Below are the formation energy, volume per atom and band gap on the k-point mesh of 8 crystals of space group Cmcm, as calculated using PBE+U in VASP 6.6.1. Gaps under 0.1 eV are given as zero.

| crystal | formation energy (eV/atom) | volume per atom (Å³) | gap on the k-point mesh (eV) |
|---|---|---|---|
| MnMoO3F2 | -2.432 | 13.8 | 2.7 |
| SrSmCoO4 | -2.724 | 12.4 | 0.8 |
| CrInF5 | -2.778 | 15.8 | 2.1 |
| CsZrCoF7 | -3.390 | 15.7 | 3.2 |
| MnCrO3F2 | -2.074 | 13.3 | 0.3 |
| EuGa10Os2 | -0.218 | 17.3 | 0.0 |
| Rb3FePdO4 | -1.393 | 20.4 | 0.7 |
| FeB4O7 | -2.598 | 7.9 | 4.2 |

There is a general tendency for the formation energy to be lower where the band gap on the k-point mesh is larger. This does not hold for every pair. MnMoO3F2 has the larger band gap on the k-point mesh (2.7 eV against 0.8 eV for SrSmCoO4), yet its formation energy is higher: -2.432 eV/atom against -2.724 eV/atom.